# Electron affinity, surface energy, ionisation energy and band gap of films that contain aluminium

This table holds calculated values of the electron affinity, surface energy, ionisation energy and band gap for 14 films that contain aluminium. All calculations used PBEsol and were run in VASP 6.6.1.

\begin{tabular}{lrrrrrr}
\hline
crystal & crystal structure & film & electron affinity (eV) & surface energy (J/m²) & ionisation energy (eV) & band gap (eV) \\
\hline
AlAs(110) & zinc blende & 4.0 Å & 3.81 & 0.67 & 5.7 & 1.9 \\
AlGaO3(100) & C2/m & 11.7 Å & 3.71 & 0.77 & 6.8 & 3.1 \\
AlIn4As3P2(100) & C2 & 9.4 Å & 3.54 & 0.82 & 4.5 & 0.9 \\
AlAgTe2(11-20) & P3m1 & 4.4 Å & 3.34 & 0.18 & 5.6 & 2.3 \\
Al4SbAsP2(11-20) & R3m & 10.0 Å & 4.67 & 0.72 & 5.0 & 0.3 \\
Al2PN(11-20) & R3m & 10.3 Å & 4.15 & 0.42 & 4.9 & 0.7 \\
Al2InP3(100) & I-4m2 & 7.9 Å & 4.32 & 0.87 & 5.5 & 1.2 \\
MgAlGaO4(11-20) & R3m & 7.9 Å & 3.31 & 1.03 & 5.8 & 2.5 \\
Al3SbAs2(100) & Imm2 & 8.3 Å & 4.25 & 0.70 & 5.2 & 1.0 \\
Al2Ga2SiO8(001) & C2/m & 7.5 Å & 5.08 & 1.47 & 6.6 & 1.6 \\
AlCuTe2(110) & I-42d & 4.2 Å & 3.74 & 0.36 & 5.5 & 1.7 \\
GaAlP2(11-20) & R3m & 5.8 Å & 5.18 & 0.99 & 5.6 & 0.4 \\
Al2GaIn2P5(11-20) & R3m & 4.0 Å & 3.77 & 0.65 & 5.7 & 1.9 \\
Al2GaInP4(11-20) & R3m & 7.9 Å & 4.27 & 0.83 & 5.6 & 1.3 \\
\hline
\end{tabular}

- As a rule, the band gap tends to be smaller where the electron affinity is larger.
- Against the tendency, the band gap of Al2Ga2SiO8(001) is larger than that of Al2PN(11-20) (1.6 eV against 0.7 eV), even though Al2Ga2SiO8(001) has the larger electron affinity (5.08 eV against 4.15 eV).
- Of all entries, GaAlP2(11-20) has the largest electron affinity (5.18 eV), while MgAlGaO4(11-20) has the smallest (3.31 eV).
- With 3.71 eV and 3.77 eV, AlGaO3(100) and Al2GaIn2P5(11-20) are nearly equal in electron affinity, yet the band gap is 3.1 eV for AlGaO3(100) and 1.9 eV for Al2GaIn2P5(11-20).